We calculate change in volume per atom and distance to the site's neighbours for 15 point defects in crystals that contain copper with PBEsol, running the unnamed code, and list the results below.

```
crystal        crystal structure                      defect  change in volume (%)  mean distance to neighbours (Å)
Ta6NbCu2Ru5                   Pm  Au-doped, cell of 28 atoms                   0.6                            2.880
BaScCuSe3                   Cmcm  Br-doped, cell of 36 atoms                   0.7                            2.773
CuSn                   NiAs type                    6.25% In                  -0.1                            2.698
InCuTe2                    I-42d  Ga-doped, cell of 32 atoms                  -1.2                            2.673
AlCuPt2                   P4/mmm  Si-doped, cell of 32 atoms                  -0.2                            2.672
Cu3Pd                 Cu3Au type                     3.7% Au                   1.5                            2.651
Ga2CuAgTe2Se2                 C2                      25% Zn                  -0.9                            2.525
CaCu2S2                    P-3m1  As-doped, cell of 45 atoms                   0.8                            2.372
AlGaCu2S4                  I-42m                    6.25% Zn                   1.0                            2.315
Cu2S                    P4_32_12                     6.25% P                   0.0                            2.266
CuInS2                     I-42d                      25% Mo                   4.6                            2.264
CuAsS                       Pnma  Fe-doped, cell of 24 atoms                  -0.5                            2.227
LaCuO3                      R-3c   S-doped, cell of 40 atoms                   3.1                            2.123
AlIn2Cu3O6                  C2/m  Zn-doped, cell of 36 atoms                  -2.0                            2.111
Ba2CuO2F                    R-3m  Ni-doped, cell of 42 atoms                  -0.2                            1.750
```

For this set, knowing the distance to the site's neighbours tells us little about the change in volume per atom.